**Maximum zone-centre phonon frequency without LO shift and volume per atom of crystals that contain sulfur**

The maximum zone-centre phonon frequency without LO shift and volume per atom shown for these 11 crystals that contain sulfur are calculated values, obtained with PET-OMat-S in UPET.

```
crystal    structure  max. phonon at Γ, no LO shift (cm⁻¹)  volume per atom (Å³)
In4Se3S        Pm-3m                                132.84                 25.32
Pb2SeS          C2/m                                192.81                 28.53
KLaTeS           R3m                                196.81                 34.22
Ge2SeS          Pmm2                                224.54                 22.45
ZnHg2SeS2       Imm2                                284.84                 25.70
MnCdS2           R3m                                295.00                 24.10
CuSbS2           R3m                                297.94                 22.62
ScGaSeS2        P2/m                                354.96                 22.72
CaTi2PbS6     P4/mmm                                394.04                 21.54
TiNbS4          Cmmm                                394.51                 20.27
MoSO6         P4/mbm                                967.45                 11.13
```

As a rule, though not without exceptions, the volume per atom is smaller where the maximum zone-centre phonon frequency without LO shift is higher. The rule does not hold for every pair. KLaTeS has a higher maximum zone-centre phonon frequency without LO shift than In4Se3S (196.81 cm⁻¹ against 132.84 cm⁻¹), yet a larger volume per atom (34.22 Å³ against 25.32 Å³). The largest volume per atom in the table belongs to KLaTeS, at 34.22 Å³, and the smallest volume per atom to MoSO6, at 11.13 Å³.